Table contents: density of states near the Fermi level and defect formation energy of 12 point defects in crystals that contain titanium, from PBE+D3(BJ) calculations performed with GPAW.

```
crystal,crystal structure,defect,DOS within 0.4 eV of the Fermi level (states/eV per atom),defect formation energy (eV)
TiMoS4,P-6m2,"S-on-Mo antisite, cell of 24 atoms",0.381,5.45
TiSe2,CdI2 type,"Se vacancy, −3.6% biaxial strain in the (0001) plane, cell of 26 atoms",0.440,0.87
TiSeS,P3m1,"Se vacancy, cell of 26 atoms",0.386,2.14
ZrTiSe4,P2/m,"Se interstitial, cell of 25 atoms",0.378,2.23
Ti3TaSe8,P-3m1,"Ti vacancy (site 1 of 2), cell of 35 atoms",0.497,5.77
TiSnSe4,P-3m1,"Sn-on-Ti antisite, cell of 24 atoms",0.267,2.44
TiPtTe2Se2,Pm,"Ti vacancy, cell of 23 atoms",0.390,3.65
TiSn2Se6,R-3,"Sn vacancy, cell of 35 atoms",0.557,3.36
ZrTiAs2Br2,P2/m,"As interstitial, cell of 25 atoms",0.485,0.55
TiTeSe,P-3m1,"Ti vacancy, +1% biaxial strain in the (0001) plane, cell of 23 atoms",0.619,3.59
HfTiSe4,P-3m1,"Hf interstitial, cell of 25 atoms",0.417,-1.80
TiS2,P-3m1,"Ti vacancy, cell of 26 atoms",0.364,7.29
```

Density of states near the Fermi level and defect formation energy show no systematic correlation here. The highest density of states near the Fermi level is found for the Ti vacancy in TiTeSe, the lowest density of states near the Fermi level for the Sn-on-Ti antisite in TiSnSe4. Defect energies are computed for neutral defects, using the pure elements as the reference for exchanged atoms.